Below are band gap, shear modulus and density of states near the Fermi level for 18 crystals that contain zinc. Every value comes from PBEsol calculations done in SIESTA.

| crystal | structure | band gap (eV) | shear modulus (GPa) | DOS within 0.2 eV of the Fermi level (states/eV per atom) |
|---|---|---|---|---|
| MnZn3 | Cu3Au type | 0.000 | 75.9 | 0.5 |
| ZnAu3 | R-3m | 0.000 | 31.7 | 0.3 |
| ZnS | rock salt | 0.000 | 57.0 | 0.2 |
| ZnNi2Ge | Heusler | 0.000 | 57.0 | 0.5 |
| ZnCuF4 | Cmmm | 0.000 | 27.4 | 0.4 |
| SrZnAu5 | I-4m2 | 0.000 | 30.2 | 0.4 |
| ZnCoSeO | P3m1 | 0.000 | 15.0 | 0.7 |
| CaZn2SbAs | P3m1 | 0.000 | 31.4 | 0.0 |
| Zn2SeS | P4/mmm | 0.000 | 53.0 | 0.2 |
| ScZn2Ni | Heusler | 0.000 | 46.6 | 0.4 |
| ZnAu | CsCl type | 0.000 | 39.7 | 0.2 |
| LaZnSi | P6_3/mmc | 0.000 | 65.3 | 0.8 |
| Zn4TeSe3 | Pm-3m | 0.000 | 38.0 | 0.4 |
| ZnIn2 | fluorite | 0.000 | 16.3 | 0.3 |
| NbZn3 | Cu3Au type | 0.000 | 87.5 | 0.3 |
| Zn2PbBi | Pm | 0.000 | 21.0 | 0.4 |
| ZnSnTe2 | R-3m | 0.000 | 22.1 | 0.3 |
| TiZn3 | Cu3Au type | 0.000 | 63.6 | 0.8 |

Of all entries, NbZn3 comes out with the highest shear modulus (87.5 GPa) and ZnCoSeO with the lowest shear modulus (15.0 GPa). Knowing the shear modulus of a crystal here says little about its density of states near the Fermi level.